**Calculated substitution energy and density of states near the Fermi level for carbon-doped crystals that contain nitrogen**

The substitution energy and density of states near the Fermi level of 9 carbon-doped crystals that contain nitrogen follow. They were calculated with VASP 6.6.1, using PBEsol.

| crystal | crystal structure | defect | substitution energy (eV) | DOS within 0.4 eV of the Fermi level (states/eV per atom) |
|---|---|---|---|---|
| Ti2BrN | P-6m2 | C-doped, −1% biaxial strain in the (0001) plane, cell of 36 atoms | 1.902 | 0.587 |
| Zr2N | P4_2/mnm | C-doped, cell of 24 atoms | 2.197 | 0.528 |
| WMoN2 | Pmm2 | C-doped, cell of 32 atoms | -0.062 | 0.501 |
| W2MoN3 | P-6m2 | C-doped, cell of 24 atoms | -0.260 | 0.487 |
| Ti3InN4 | Pm-3m | C-doped, cell of 32 atoms | 1.521 | 0.429 |
| Zr4HfN5 | Immm | C-doped, cell of 30 atoms | 1.807 | 0.306 |
| ZrHfN2 | P4/mmm | C-doped, cell of 32 atoms | 1.638 | 0.298 |
| NbN | WC type | C-doped, cell of 36 atoms | 1.946 | 0.186 |
| B3PN2 | P3m1 | C-doped, cell of 24 atoms | 1.075 | 0.043 |

The density of states near the Fermi level is highest for C-doped Ti2BrN, 0.587 states/eV per atom, and lowest for C-doped B3PN2, 0.043 states/eV per atom. Sorting by density of states near the Fermi level gives no clear order in the substitution energy. Each defect is neutral. Its energy assumes atoms are exchanged with the pure elements.